# Films with (010) faces: surface energy, density of states near the Fermi level, work function and mean nearest-neighbour distance

Here you will find 13 films with (010) faces, each with its surface energy, density of states near the Fermi level, work function and mean nearest-neighbour distance as calculated in VASP 6.6.1 at the PBEsol level.

```
crystal,crystal structure,film,surface energy (J/m²),DOS within 0.2 eV of the Fermi level (states/eV per atom),work function (eV),mean nearest-neighbour distance (Å)
HfTiN(010),Pmn2_1,10.3 Å,3.02,0.926,3.7,2.1158
Hf2SiSn(010),P2_1/m,7.8 Å,1.64,0.536,3.9,2.6432
LiBi2(010),Cmcm,22.9 Å,0.53,0.366,4.0,3.1427
TiSi(010),Pnma,7.2 Å,2.19,0.694,4.0,2.4367
TiTaO4(010),Cmmm,6.7 Å,0.57,0.385,4.0,1.9375
TaAl2Pt(010),Pmc2_1,17.0 Å,2.49,0.657,4.1,2.6683
TaAsO(010),P2_1/c,11.3 Å,1.00,0.322,4.6,2.1599
NiSb2(010),Pnnm,9.4 Å,0.95,0.515,4.6,2.4786
TiMoP2(010),Imm2,8.2 Å,2.77,0.676,4.6,2.4041
Ni2SiGe(010),P2_1/m,10.1 Å,1.89,0.395,4.8,2.2706
TaW2Mo(010),Cmm2,9.0 Å,3.22,0.700,4.8,2.7023
FeCo(010),Cmmm,10.0 Å,2.62,0.947,5.0,2.3843
PtSi(010),Pnma,3.6 Å,1.38,0.625,5.1,2.4285
```

The surface energy mostly rises along with the density of states near the Fermi level. It does not hold for TiTaO4(010) and TaAsO(010). Here the crystal with the higher density of states near the Fermi level, TiTaO4(010) (0.385 states/eV per atom against 0.322 states/eV per atom), is also the one whose surface energy is lower (0.57 J/m² against 1.00 J/m²). FeCo(010) and TaW2Mo(010) are a further exception. FeCo(010) has the higher density of states near the Fermi level (0.947 states/eV per atom against 0.700 states/eV per atom), yet its surface energy is lower (2.62 J/m² against 3.22 J/m²). The density of states near the Fermi level ranges from 0.322 states/eV per atom for TaAsO(010) up to 0.947 states/eV per atom for FeCo(010).